We calculated the band gaps of 8 crystals that contain scandium with LDA. The runs were done in GPAW 26.7.0. The table shows the results. All structures had been relaxed with PBEsol first. That is a different method from the one used here. The mean atomic mass comes from the formula, not from the calculations. Band gaps from LDA are usually smaller than measured ones.

```
crystal	mean atomic mass (u)	band gap (eV)
Mg2ScGa3O8 (R-3m)	31	3.2
SrSc2HfO6 (Imm2)	45	3.8
Ba2ScTaO6 (Pmm2)	60	1.1
YScTa2O8 (P1)	52	3.3
Ba2ScBiO6 (P4/mmm)	62	0.0
Ca2ScTaO6 (Pmm2)	40	2.8
Sc3Te3N (P-62m)	76	0.0
Sr2ScTaO6 (Pmm2)	50	1.3
```

Crystals with a larger band gap mostly have a lower mean atomic mass. One exception is SrSc2HfO6. It has a larger band gap than Mg2ScGa3O8 (3.8 eV against 3.2 eV), but a higher mean atomic mass (45 u against 31 u). Consider Ca2ScTaO6 2.8 eV, Sr2ScTaO6 1.3 eV, Ba2ScTaO6 1.1 eV. One element goes down a group from each crystal to the next. The band gap falls every time.